## Minimum direct gap and formation energy of crystals of three elements

I calculated the minimum direct gap and formation energy of 17 crystals of three elements with PBEsol, using VASP 6.6.1, and collected the results in the table below. The mean atomic mass is not a result of the calculations. It follows directly from each formula.

```
crystal               minimum direct gap (eV)  formation energy (eV/atom)  mean atomic mass (u)
Ba2ZrO4 (I4/mmm)                         3.17                      -3.181                    61
CaCdF4 (R-3m)                            4.63                      -3.069                    38
NaYO2 (P6_3/mmc)                         1.95                      -2.695                    36
ScGa3O6 (P-3m1)                          2.38                      -2.339                    35
SnSiO4 (P2_1/c)                          2.07                      -2.208                    35
Ca5SeS4 (C2/m)                           2.54                      -2.169                    41
ScAlN2 (I4_1/amd)                        0.93                      -1.622                    25
ScAl2N3 (Cm)                             3.02                      -1.551                    23
K2SnCl6 (P2_1/c)                         2.87                      -1.522                    46
NaBiO2 (P4mm)                            1.30                      -1.271                    66
ZrCoP (half-Heusler)                     2.01                      -1.061                    60
RbCaSb (P4/nmm)                          1.75                      -0.805                    82
MgZn4Te5 (R3m)                           1.27                      -0.471                    92
Ga5As4P (I-4m2)                          0.67                      -0.325                    68
In3AsP2 (P-4m2)                          0.21                      -0.194                    80
Al5Sb4As (I-4)                           1.46                      -0.167                    70
Si3GeC2 (C222_1)                         0.22                       0.144                    30
```

I find the largest minimum direct gap for CaCdF4 (4.63 eV) and the smallest minimum direct gap for In3AsP2 (0.21 eV). On the whole, a larger minimum direct gap goes with a lower formation energy in this table. Compare ScAl2N3 with NaYO2. With 3.02 eV against 1.95 eV, ScAl2N3 has a larger minimum direct gap, yet its formation energy of -1.551 eV/atom is higher than the -2.695 eV/atom of NaYO2. Averaged over the 3 crystals that contain arsenic, the minimum direct gap is 0.78 eV. For the rest it is 2.15 eV.